### Calculated density, mean nearest-neighbour distance and band gap of crystals of four elements

The table lists the calculated density, mean nearest-neighbour distance and band gap of 14 crystals of four elements, obtained with revPBE in VASP. Mean atomic masses are obtained from the formulas alone and are not results of the calculations.

```
crystal,density (g/cm³),mean atomic mass (u),mean nearest-neighbour distance (Å),band gap (eV)
Zr2Si3GeN8 (R-3m),5.038,32.24,1.9713,2.203
Mg2MoN2F (P-6m2),4.468,31.93,2.0278,0.000
Sr2HfGeO6 (Fm-3m),6.728,52.24,2.1285,4.016
Sr3LiNbO6 (R-3c),4.678,41.70,2.1824,3.410
Ba3MgNb2O9 (P-3m1),5.902,51.07,2.1910,2.784
Ba2TiPbO6 (P4/mmm),6.831,62.57,2.2253,0.000
Ba2NbInO6 (P4/mmm),6.252,57.84,2.2270,0.306
Mg2MoBrN2 (P-6m2),4.813,42.08,2.2316,0.000
Sr2HfSnO6 (Fm-3m),6.612,56.84,2.2449,3.651
Sr2ZrHfO6 (Fm-3m),6.147,54.09,2.2581,3.502
HfAl2W3C2 (P3m1),11.826,101.00,2.3111,0.000
ZrAlWC (P-6m2),8.547,78.51,2.3718,0.000
SnPbBiAs (R3m),6.714,152.45,2.9012,0.000
SnPbBiSb (R3m),7.606,164.16,3.1904,0.000
```

Among these crystals, SnPbBiSb has the largest mean nearest-neighbour distance, at 3.1904 Å, and Zr2Si3GeN8 the smallest mean nearest-neighbour distance, at 1.9713 Å. In general, the mean nearest-neighbour distance is larger for crystals whose mean atomic mass is higher. Against this tendency, Ba2TiPbO6 has a higher mean atomic mass than Sr2ZrHfO6 (62.57 u and 54.09 u) and still a smaller mean nearest-neighbour distance (2.2253 Å and 2.2581 Å). Sr2HfGeO6 is a further exception: its mean atomic mass is higher than that of Mg2MoBrN2 (52.24 u vs. 42.08 u), yet its mean nearest-neighbour distance is smaller than that of Mg2MoBrN2 (2.1285 Å vs. 2.2316 Å).